**Calculated mean nearest-neighbour distance and density of crystals that contain lithium**

The table below lists the mean nearest-neighbour distance and density of 10 crystals that contain lithium, as calculated with PBE in VASP 6.6.1. The mean atomic mass is not a result of the calculations but follows directly from the chemical formula.

\begin{tabular}{lrrrr}
\hline
crystal & structure & mean nearest-neighbour distance (Å) & density (g/cm³) & mean atomic mass (u) \\
\hline
Li2PtH2 & I4/mmm & 1.794 & 6.99 & 42 \\
Li4Ta3NbGe4O20 & Pm & 1.820 & 5.25 & 40 \\
LiPd2As & Heusler & 2.662 & 8.43 & 74 \\
Li2ZnGe & F-43m & 2.670 & 4.30 & 38 \\
LiHfGa & P-6m2 & 2.671 & 8.26 & 85 \\
Li2CuSb & F-43m & 2.748 & 5.17 & 50 \\
LiSn2As2 & R-3m & 2.750 & 5.42 & 79 \\
Li6AgHg & P4/mmm & 2.807 & 4.24 & 44 \\
Li2In3Ag3 & Cm & 2.884 & 7.34 & 85 \\
Li2AuBi & F-43m & 2.944 & 8.88 & 105 \\
\hline
\end{tabular}

A tendency can be seen in the table: where the density is higher, the mean atomic mass is usually higher too. Exceptions do occur. For Li2PtH2, a density of 6.99 g/cm³ is found together with a mean atomic mass of 42 u, and for Li2CuSb, a density of 5.17 g/cm³ together with a mean atomic mass of 50 u. Thus Li2PtH2 has the higher density, but its mean atomic mass is lower. It may be asked why Li2CuSb is less dense than Li2PtH2 despite its heavier atoms. The answer lies in the volume per atom, which is 16.0 Å³ for Li2CuSb and 10.0 Å³ for Li2PtH2. Density being mass per volume, the larger volume decides the comparison. A second departure from the trend is seen for Li4Ta3NbGe4O20 and Li6AgHg. Here the higher density is held by Li4Ta3NbGe4O20, at 5.25 g/cm³ as opposed to 4.24 g/cm³, whereas its mean atomic mass of 40 u is lower than the value of 44 u calculated for Li6AgHg. The atoms of Li6AgHg are heavier than those of Li4Ta3NbGe4O20, yet Li6AgHg has the lower density. The reason is that they take up more room (17.1 Å³ against 12.6 Å³), and density is the mean atomic mass divided by the volume per atom. The highest density in the table is found for Li2AuBi, at 8.88 g/cm³, and the lowest density for Li6AgHg, at 4.24 g/cm³.